# Calculated net spin moment per atom and band gap on the k-point mesh of crystals that contain scandium

Calculations with r2SCAN in VASP were carried out for 15 crystals that contain scandium. The table gives the resulting net spin moment per atom and band gap on the k-point mesh. Structural relaxation was carried out separately, with PBE+U, before the present calculations. Gaps under 0.1 eV are given as zero. Unlike the other columns, the mean atomic mass is not obtained from the calculations but from the composition.

\begin{tabular}{lrrrr}
\hline
crystal & structure & mean atomic mass (u) & net moment per atom (μB) & gap on the k-point mesh (eV) \\
\hline
Ca4ScV2O9 & Fmm2 & 28.20 & 0.000 & 0.00 \\
Ba3ScCoO6 & R-3c & 55.62 & 0.000 & 2.26 \\
ScIn2Fe3O9 & Cmc2\_1 & 39.07 & 0.000 & 0.80 \\
ScCr3CuO8 & P6\_3mc & 30.19 & 0.462 & 0.00 \\
BaScCoF7 & C2/c & 37.42 & 0.300 & 1.86 \\
ScCrO3 & Pnma & 28.99 & 0.600 & 2.09 \\
ScCrWO6 & P321 & 41.87 & 0.333 & 1.71 \\
Ba3ScVO6 & C2/c & 54.90 & 0.182 & 0.00 \\
Sr2ScCrO5 & Ima2 & 39.13 & 0.333 & 0.25 \\
Ba2ScMn3O8 & P4/mmm & 43.74 & 0.857 & 0.00 \\
Ca2ScCoO5 & Ima2 & 29.34 & 0.000 & 0.88 \\
Sc2Mn2Fe2O9 & P2\_1/c & 30.36 & 0.000 & 0.84 \\
Sr2Sc2CoO6 & Cmce & 38.19 & 0.239 & 0.00 \\
BaScNiF7 & C2/c & 37.40 & 0.200 & 2.22 \\
KScNiF6 & Imma & 28.53 & 0.000 & 3.22 \\
\hline
\end{tabular}

Taking the 4 crystals that contain chromium as a group gives a mean net spin moment per atom of 0.432 μB, compared with 0.162 μB for the rest of the table. The table does not suggest any clear connection between the band gap on the k-point mesh and the net spin moment per atom.